None of the values below were measured. The elastic constant C13, shear modulus and c-axis thermal expansion coefficient at 300 K of these 10 crystals that contain nickel were calculated with PET-OMAD-S in UPET 0.3.1.

| crystal | structure | C13 (GPa) | shear modulus (GPa) | c-axis thermal expansion coefficient at 300 K (×10⁻⁶/K) |
|---|---|---|---|---|
| Ga3Ni2 | P-3m1 | 75 | 62.68 | 12.8 |
| NiAs | NiAs type | 111 | 42.75 | 18.8 |
| NiIrRu2 | P-6m2 | 183 | 146.28 | 9.1 |
| Al3Ni2 | P-3m1 | 64 | 87.56 | 9.4 |
| AlNiCu | P3m1 | 78 | 60.69 | 14.9 |
| NiIr3 | P-6m2 | 210 | 152.96 | 10.5 |
| NiRh3 | P-6m2 | 188 | 114.25 | 8.6 |
| TaNi3 | I4/mmm | 163 | 106.90 | 16.7 |
| InNi | P6/mmm | 63 | 46.61 | 22.8 |
| NiS | NiAs type | 122 | 19.55 | 88.5 |

NiIr3 tops the list for shear modulus with 152.96 GPa, while NiS comes last with 19.55 GPa. By and large, the higher the shear modulus, the smaller the c-axis thermal expansion coefficient at 300 K. NiIr3 and NiRh3 go against this tendency. NiIr3 has the higher shear modulus (152.96 GPa against 114.25 GPa), yet its c-axis thermal expansion coefficient at 300 K is larger than that of NiRh3: 10.5 ×10⁻⁶/K compared with 8.6 ×10⁻⁶/K.